Values of longitudinal speed of sound, minimum optical phonon frequency and elastic constant C11 are given for 13 crystals that contain cobalt. All were calculated with PET-OMat-S in UPET 0.3.1.

| crystal | structure | longitudinal speed of sound (km/s) | min. optical phonon at Γ (cm⁻¹) | C11 (GPa) |
|---|---|---|---|---|
| NbCoSi | P-62m | 6.612 | 97 | 305.25 |
| CoNi4Si10 | I4/m | 6.502 | 162 | 195.51 |
| MnFeCo | P3m1 | 6.223 | 139 | 395.30 |
| Nb2CrCo3 | P6_3/mmc | 6.102 | 93 | 344.75 |
| CoNi2 | P-3m1 | 5.992 | 121 | 357.06 |
| Mn2Fe5Co3 | P4/mmm | 5.924 | 88 | 243.36 |
| FeCo8Ni3 | P-31m | 5.599 | 98 | 292.15 |
| ZnFeCo2 | P4/mmm | 5.593 | 179 | 226.63 |
| CoNi6Pt | P4/mmm | 5.430 | 115 | 277.39 |
| Fe2Co7Pt | P3m1 | 4.747 | 27 | 266.41 |
| K2CoAgF6 | Fm-3m | 4.205 | -59 | 84.72 |
| CoCuSn2 | P-3m1 | 4.158 | 128 | 134.98 |
| CoCuTeSe | R3m | 3.786 | 73 | 121.35 |

The table shows a tendency for the longitudinal speed of sound to be higher in crystals whose elastic constant C11 is higher. An exception is FeCo8Ni3: its elastic constant C11 is higher than that of CoNi4Si10 (292.15 GPa against 195.51 GPa), but its longitudinal speed of sound is lower (5.599 km/s against 6.502 km/s). Across the table, the elastic constant C11 ranges from 84.72 GPa for K2CoAgF6 to 395.30 GPa for MnFeCo. Negative phonon frequencies in the table correspond to imaginary modes, and these indicate instability of the structure in this form.